## Volume per atom and density of crystals of space group P2/m

We ran PBEsol calculations in VASP for 9 crystals of space group P2/m. The table shows the resulting volume per atom and density.

| crystal | volume per atom (Å³) | density (g/cm³) |
|---|---|---|
| InAg2Sn | 20.62 | 9.0 |
| Al3SbAs2 | 19.85 | 4.9 |
| Ti2NbVS8 | 17.70 | 3.9 |
| NiIrRu2 | 12.92 | 14.6 |
| Hf3NbO8 | 12.20 | 8.6 |
| Hf4BNO2 | 11.99 | 13.3 |
| MnFe3 | 10.73 | 8.6 |
| MgZnC2N4 | 10.66 | 3.3 |
| HfSi2SnO8 | 10.02 | 6.6 |

The volume per atom is largest for InAg2Sn, with 20.62 Å³, and smallest for HfSi2SnO8, with 10.02 Å³. Knowing the density of a crystal here does not tell much about its volume per atom. We get density from the mean atomic mass over the volume per atom. For u and Å³, the factor 1.6605 converts the result to g/cm³.

Calculations like these cannot tell whether each crystal can be made. Some of them exist only on paper.